Below are 8 single layers with their minimum direct gap and electron affinity. All values are calculated: HSE06@PBE, run in GPAW 26.7.0. The structures were relaxed beforehand with PBE.

```
crystal,minimum direct gap (eV),electron affinity (eV)
In2NCl,1.70,4.4
Ge2NCl,1.82,3.8
Zr2SnS6,2.10,5.6
Ga3In3Te2Se4,2.13,4.1
Ga2NCl,3.12,3.2
GeSn3O4,3.67,2.5
MgCdCl4,5.50,3.4
PbF2,6.08,3.3
```

Where the electron affinity is larger, the minimum direct gap is mostly smaller. MgCdCl4 and Ga2NCl go against this. MgCdCl4 has the larger electron affinity (3.4 eV against 3.2 eV), yet its minimum direct gap is larger: 5.50 eV against 3.12 eV. I split the table: 3 crystals contain nitrogen, with a mean minimum direct gap of 2.21 eV. The rest have a mean of 3.90 eV.